# Mean nearest-neighbour distance, band gap, electron affinity and ionisation energy of films that contain selenium

The data set covers 7 films that contain selenium. For each of them it gives the mean nearest-neighbour distance, band gap, electron affinity and ionisation energy, calculated with r2SCAN using the unnamed code.

```
crystal,crystal structure,film,mean nearest-neighbour distance (Å),band gap (eV),electron affinity (eV),ionisation energy (eV)
Ba2HfSe4(100),I4/mmm,12.8 Å,2.7827,0.994,3.57,4.566
Pb5Te2Se2S(11-20),R3m,8.8 Å,2.8651,1.410,3.49,4.899
ZnGaAgSe3(010),Cm,10.0 Å,2.4210,1.754,4.03,5.782
ScInSe2(11-20),R3m,3.8 Å,2.7030,2.114,3.56,5.673
MgCd5SeS5(10-10),P31m,12.4 Å,2.4857,2.265,4.10,6.367
MgZnSeS(11-20),P3m1,12.1 Å,2.3785,2.999,3.29,6.286
PbSeO3(001),P2_1/m,12.8 Å,1.8630,3.857,2.09,5.947
```

A larger band gap usually comes with a smaller mean nearest-neighbour distance in this table, with some exceptions. Against this tendency, Pb5Te2Se2S(11-20) has a larger band gap than Ba2HfSe4(100) (1.410 eV against 0.994 eV) but a larger mean nearest-neighbour distance (2.8651 Å against 2.7827 Å). The largest mean nearest-neighbour distance in the table belongs to Pb5Te2Se2S(11-20), at 2.8651 Å, and the smallest to PbSeO3(001), at 1.8630 Å.